Here are 10 crystals of space group Pm with their formation energy, mean nearest-neighbour distance and density. The values come from PBEsol calculations run in GPAW.

```
crystal      formation energy (eV/atom)  mean nearest-neighbour distance (Å)  density (g/cm³)
Ba3CdF8                         -3.3871                                2.431              5.7
PdIrGe                          -0.2505                                2.460             13.9
CoNiPd2Ge4                      -0.3901                                2.394              8.9
HfTaSiGe                        -0.5180                                2.552             11.6
Bi3Sb                            0.0081                                3.019              9.3
Ge4Te2SeS                       -0.1547                                2.660              5.7
ZrTi2NbSi4                      -0.8283                                2.505              5.3
SiGeSn2O8                       -1.9145                                1.904              6.2
Zn3Al2Si3N8                     -0.9034                                1.809              4.5
Cu5PdSn2                        -0.1361                                2.623              9.7
```

As a rule, though with exceptions, the formation energy is higher where the mean nearest-neighbour distance is larger. Compare Ba3CdF8 and Zn3Al2Si3N8: Ba3CdF8 has a mean nearest-neighbour distance of 2.431 Å and Zn3Al2Si3N8 one of 1.809 Å, so Ba3CdF8 has the larger mean nearest-neighbour distance. Its formation energy is lower, though: -3.3871 eV/atom for Ba3CdF8, -0.9034 eV/atom for Zn3Al2Si3N8. The mean nearest-neighbour distance runs from 1.809 Å for Zn3Al2Si3N8 up to 3.019 Å for Bi3Sb. A similar mean nearest-neighbour distance doesn't mean a similar formation energy. Ba3CdF8 has 2.431 Å and CoNiPd2Ge4 has 2.394 Å, but their formation energy comes out at -3.3871 eV/atom and -0.3901 eV/atom.